For 6 crystals that contain phosphorus, the table gives the degrees of spin polarisation near the Fermi level as calculated with PBE in GPAW. The crystal structures had been relaxed beforehand with rev-vdW-DF2. Mean atomic masses are given by the formula of each crystal and are not calculated results.

| crystal | structure | mean atomic mass (u) | degree of spin polarisation (%) |
|---|---|---|---|
| Fe2PCl | P4mm | 44.5 | 23.92 |
| MoPF | P-6m2 | 48.6 | 32.41 |
| Mn2As3P2Cl3 | P31m | 50.3 | 7.32 |
| CrPI | P-6m2 | 70.0 | 56.71 |
| CrPI | R3m | 70.0 | 96.11 |
| MoPI | P-6m2 | 84.6 | 56.96 |

As a tendency, the degree of spin polarisation near the Fermi level is higher in those crystals whose mean atomic mass is higher. Mn2As3P2Cl3 and Fe2PCl go against this tendency: Mn2As3P2Cl3 has the higher mean atomic mass of the two (50.3 u against 44.5 u), yet its degree of spin polarisation near the Fermi level, 7.32 %, is lower than that of Fe2PCl, 23.92 %.